**Point defects in crystals that contain strontium and their calculated density of states near the Fermi level and change in volume per atom**

This entry collects the density of states near the Fermi level and change in volume per atom of 10 point defects in crystals that contain strontium. The values are results of PBEsol calculations performed with VASP.

```
crystal    crystal structure                      defect  DOS within 0.4 eV of the Fermi level (states/eV per atom)  change in volume (%)
SrCuH3      cubic perovskite  Cd-doped, cell of 40 atoms                                                      0.063                  4.12
SrAuSi3                 I4mm  In-doped, cell of 25 atoms                                                      0.259                  2.40
SrAl2            cubic Laves                      25% Ba                                                      0.519                  1.62
SrAu5                 P6/mmm                    16.7% Cs                                                      0.339                  1.08
Sr2Co2O5              P4/mmm                        5% N                                                      0.580                  0.35
SrAl2InSb               P3m1                      25% Sn                                                      0.326                  0.15
SrPd5                 P6/mmm                    16.7% La                                                      0.819                 -0.12
SrLiFeO3                P2/m                     16.7% F                                                      0.355                 -0.15
SrPt2            cubic Laves   Y-doped, cell of 24 atoms                                                      0.582                 -0.74
SrMg2               P6_3/mmc  Hf-doped, cell of 36 atoms                                                      0.789                 -3.24
```

Taken as a whole, the table shows a smaller change in volume per atom for crystals whose density of states near the Fermi level is higher. The tendency does not hold for SrAl2 with 25% Ba and SrAl2InSb with 25% Sn. With a density of states near the Fermi level of 0.519 states/eV per atom, SrAl2 with 25% Ba lies above SrAl2InSb with 25% Sn at 0.326 states/eV per atom, yet the change in volume per atom of SrAl2 with 25% Ba is larger, with 1.62 % against 0.15 %. The values of density of states near the Fermi level lie between 0.063 states/eV per atom, found for Cd-doped SrCuH3, and 0.819 states/eV per atom, found for SrPd5 with 16.7% La.